Using SIESTA 5.4.2 with LDA, we computed the density and volume per atom for a set of 10 crystals that contain nickel, listed in the table that follows. Mean atomic masses are included for reference. They come from the formulas, not from the calculations.

| crystal | structure | density (g/cm³) | volume per atom (Å³) | mean atomic mass (u) |
|---|---|---|---|---|
| NiAg10PdSn4 | Fmm2 | 10.58 | 16.9 | 107.4 |
| NiSb2 | Pnnm | 8.21 | 20.4 | 100.7 |
| NiAg4 | I4/m | 10.91 | 14.9 | 98.0 |
| In3Ni2 | P-3m1 | 9.11 | 16.8 | 92.4 |
| Ni3PdGe4 | Pm | 8.79 | 13.5 | 71.6 |
| NiSbS | P2_13 | 7.20 | 16.3 | 70.8 |
| Zn2NiCu | P4/mmm | 9.26 | 11.3 | 63.2 |
| CoNiPd2Si4 | Pm | 7.15 | 12.9 | 55.4 |
| CoNi2PtB4 | Pm | 10.32 | 8.3 | 51.8 |
| MnNiAs2O6 | R3m | 5.30 | 11.3 | 35.9 |

At the top of the range, the volume per atom of NiSb2 is largest, at 20.4 Å³. At the bottom sits CoNi2PtB4, with 8.3 Å³. There is a general tendency for a higher mean atomic mass to come with a larger volume per atom, with some exceptions. Compare NiSb2 with NiAg10PdSn4: the volume per atom is larger for NiSb2 (20.4 Å³ against 16.9 Å³), while the mean atomic mass is lower (100.7 u against 107.4 u).

Volumes from LDA tend to be a little smaller than measured ones, which makes the densities slightly too high.